Band gaps for a set of crystals that contain calcium

The table below lists the band gaps of 10 crystals that contain calcium, calculated with HSEsol in the unnamed plane-wave code. Before these calculations, all structures were relaxed using r2SCAN. The column for mean atomic mass follows from each formula and is not an output of the calculations.

```
crystal    structure  mean atomic mass (u)  band gap (eV)
Ca2ZrHfO6      Fm-3m                  44.6           5.01
CaZr2PbO6      I-42m                  52.6           4.41
Ca2CuO3         Immm                  31.9           0.00
CaF2        fluorite                  26.0           9.30
Ca2MgSe3          Cc                  56.9           3.73
Ca3Ta2O8        R-3m                  46.9           5.56
Ca2GaOsO6      Fm-3m                  43.6           1.79
CaAgAs      P6_3/mmc                  74.3           0.24
Ca2MgTe3          Cc                  81.2           3.48
Ca2MgS3           Cc                  33.4           4.36
```

Of all entries, CaF2 has the largest band gap at 9.30 eV, while Ca2CuO3 has the smallest at 0.00 eV. There is no evident trend linking mean atomic mass to band gap in the data below.